**Calculated band gaps for crystals that contain germanium**

What follows is a table of 15 crystals that contain germanium. The band gaps in it were calculated at the HSE06@PBE level with GPAW 26.7.0. The crystal structures were relaxed beforehand with LDA, not with the method used for these values. Unlike the other columns, the mean atomic mass is simply worked out from the formula.

```
crystal      structure  mean atomic mass (u)  band gap (eV)
Li2SiGeO5           Cc                    22          6.252
GeO2            P3_221                    35          5.462
SiGeO4            Cmmm                    27          5.373
HfGeO4           I-4m2                    53          4.936
HfGe3O8           C2/m                    44          4.059
SiGe5N8            I-4                    36          3.963
HfGeSn2O8         Cmm2                    51          3.844
Ge5SnN8           R-3m                    42          2.778
ZrGeO4           P-4m2                    38          2.687
NaGe3P3         Pmc2_1                    48          1.630
MgIn2GeO6        P-6m2                    42          1.477
SiGeSn2N4       Pmc2_1                    49          1.010
SiGe3              R3m                    61          0.993
SiGe              R-3m                    50          0.980
Zn4Si3GeSb8        P-4                    87          0.751
```

Looking down the columns, crystals with a higher mean atomic mass usually show a smaller band gap. For HfGeO4 and MgIn2GeO6, the mean atomic mass is 53 u and 42 u, and the band gap is 4.936 eV and 1.477 eV. Here the crystal with the higher mean atomic mass has the larger band gap, against the tendency.